**Table of mean nearest-neighbour distance, formation energy and maximum zone-centre phonon frequency without LO shift for crystals of space group P3m1**

Below are the mean nearest-neighbour distance, formation energy and maximum zone-centre phonon frequency without LO shift of 8 crystals of space group P3m1. The calculations used LDA as implemented in CP2K.

| crystal | mean nearest-neighbour distance (Å) | formation energy (eV/atom) | max. phonon at Γ, no LO shift (cm⁻¹) |
|---|---|---|---|
| Ga2SbAs | 2.489 | -0.19 | 257.4 |
| In4SbAs2P | 2.610 | -0.15 | 308.0 |
| ZrPCl | 2.545 | -1.28 | 366.0 |
| ScAlP2 | 2.393 | -0.73 | 394.2 |
| Ti2SeS3 | 2.403 | -1.46 | 401.5 |
| SiGe3 | 2.388 | 0.02 | 401.7 |
| ScGaN2 | 1.986 | -1.39 | 631.9 |
| AlBBiAs | 2.255 | 0.31 | 716.1 |

The mean nearest-neighbour distance is largest for In4SbAs2P, at 2.610 Å, and smallest for ScGaN2, at 1.986 Å. There is a tendency for the maximum zone-centre phonon frequency without LO shift to be lower when the mean nearest-neighbour distance is larger. The tendency does not hold for In4SbAs2P and Ga2SbAs. Although In4SbAs2P has a larger mean nearest-neighbour distance (2.610 Å against 2.489 Å), its maximum zone-centre phonon frequency without LO shift of 308.0 cm⁻¹ is higher than the 257.4 cm⁻¹ of Ga2SbAs.